# Results for crystals of space group R3: formation energies

Using VASP 6.6.1 with RPA@r2SCAN, I calculated the formation energies of 7 crystals of space group R3, and these are the values. I used structures that had been relaxed beforehand with HSE06. The mean atomic mass is taken from the formula and is not an output of the calculations.

```
crystal	formation energy (eV/atom)	mean atomic mass (u)
TiZn2GeO6	-2.187	35
Al2GaBiO6	-2.433	43
NaLiTa2O6	-2.855	49
Zn2SiSnO6	-2.076	37
HfZn2SiO6	-2.627	43
TiZn2SnO6	-2.201	39
HfZn2SnO6	-2.313	52
```

Broadly, the formation energy falls as the mean atomic mass rises across the table, though not in every case. HfZn2SnO6 and HfZn2SiO6 go against this. HfZn2SnO6 has the higher mean atomic mass of the two (52 u against 43 u), but its formation energy of −2.313 eV/atom is higher than the −2.627 eV/atom of HfZn2SiO6. The highest formation energy I found is that of Zn2SiSnO6 (−2.076 eV/atom). The lowest formation energy is that of NaLiTa2O6 (−2.855 eV/atom).